The table lists the band gap and volume per atom of 9 crystals of three elements, as calculated with PBEsol in Quantum ESPRESSO 7.5.

| crystal | band gap (eV) | volume per atom (Å³) |
|---|---|---|
| Co2RuSi (Heusler) | 0.000 | 11.57 |
| LiNbBr3 (P6_3/mmc) | 0.000 | 31.96 |
| Nb3Al2Mo3 (R32) | 0.000 | 15.87 |
| TiTaGe2 (Pmm2) | 0.000 | 16.03 |
| Al5B2As7 (R3m) | 0.360 | 20.27 |
| Be2HgS3 (P3m1) | 1.069 | 17.38 |
| GaAl3As4 (Cm) | 1.308 | 22.84 |
| Hf3SiO8 (C2/m) | 2.806 | 11.20 |
| Na3SbO3 (I-43m) | 3.042 | 15.34 |

The values show no evident connection between the band gap and the volume per atom.